Computed band gap and electron affinity of films that contain titanium

The following band gap and electron affinity of 6 films that contain titanium were calculated with VASP at the PBE level. All crystal structures are those relaxed with LDA before the present runs.

| crystal | crystal structure | film | band gap (eV) | electron affinity (eV) |
|---|---|---|---|---|
| Sc2TiSiO7(010) | Cm | 12.9 Å | 3.896 | 2.323 |
| HfTiO4(010) | Pc | 14.7 Å | 2.693 | 4.616 |
| TiO2(001) | – | 9 Å, O at the surface | 2.531 | 3.782 |
| Cs2TiIBrCl4(100) | I4mm | 3.7 Å | 1.635 | 4.503 |
| TiSiO4(010) | Cmmm | 15.6 Å | 0.903 | 6.555 |
| Ti3S2O4(001) | – | 9 Å, S at the surface | 0.541 | 5.462 |

The band gaps span 0.541 eV (Ti3S2O4(001)) to 3.896 eV (Sc2TiSiO7(010)). As a rule, though not strictly, the electron affinity falls as the band gap rises in this table. Compare HfTiO4(010) with TiO2(001): the band gap is 2.693 eV against 2.531 eV, while the electron affinity is 4.616 eV against 3.782 eV, so the electron affinity of HfTiO4(010) is larger despite its larger band gap.